This entry records the band gaps of 8 crystals that contain oxygen. The values came from r2SCAN calculations run in VASP. Geometry: relaxed with PBEsol prior to the calculations recorded here. Unlike the other columns, the mean atomic mass followed directly from the formula.

\begin{tabular}{lrrr}
\hline
crystal & structure & mean atomic mass (u) & band gap (eV) \\
\hline
Hf2GeO6 & C222 & 58 & 4.86 \\
AgNbO3 & Cmcm & 50 & 1.16 \\
NbInO4 & P2/c & 45 & 3.79 \\
Ga2O3 & C2/m & 37 & 2.94 \\
YInSi2O7 & C2 & 34 & 4.35 \\
ScAlCu2O4 & P-3m1 & 33 & 2.26 \\
SnC2O6 & C222 & 27 & 2.89 \\
TiSiO4 & P6\_3mc & 23 & 4.59 \\
\hline
\end{tabular}

The band gap was largest for Hf2GeO6 (4.86 eV) and smallest for AgNbO3 (1.16 eV). The band gap and the mean atomic mass did not follow each other in any clear way here.